Crystals of space group P3m1: degree of spin polarisation near the Fermi level and net spin moment per atom

The table below lists the degree of spin polarisation near the Fermi level and net spin moment per atom of 11 crystals of space group P3m1, all calculated with PBE in VASP 6.6.1. The geometries used here come from an earlier relaxation with PBEsol.

| crystal | degree of spin polarisation (%) | net moment per atom (μB) |
|---|---|---|
| Ti3Ta3C4 | 9.64 | 0.113 |
| In3CoAu2 | 33.98 | 0.241 |
| AlCoRh | 36.68 | 0.349 |
| AlCoAg | 43.59 | 0.328 |
| Fe3CoPt2 | 50.35 | 1.679 |
| Co2NiCu | 57.33 | 0.915 |
| Co5CuAg2 | 59.93 | 1.002 |
| Co2NiPt | 60.46 | 1.100 |
| Co5CuPt2 | 62.04 | 1.109 |
| Fe3CoPd2 | 62.77 | 1.707 |
| Co5Ni2Cu | 66.83 | 1.173 |

The degree of spin polarisation near the Fermi level spans from 9.64 % for Ti3Ta3C4 up to 66.83 % for Co5Ni2Cu. There is a general tendency for the net spin moment per atom to be larger where the degree of spin polarisation near the Fermi level is higher, with some exceptions. The trend breaks for Co2NiPt relative to Fe3CoPt2, where a higher degree of spin polarisation near the Fermi level (60.46 % rather than 50.35 %) comes with a net spin moment per atom that is smaller, namely 1.100 μB rather than 1.679 μB. Splitting the table, the 4 crystals that contain copper come to a mean degree of spin polarisation near the Fermi level of 61.53 %, and the others to 42.50 %.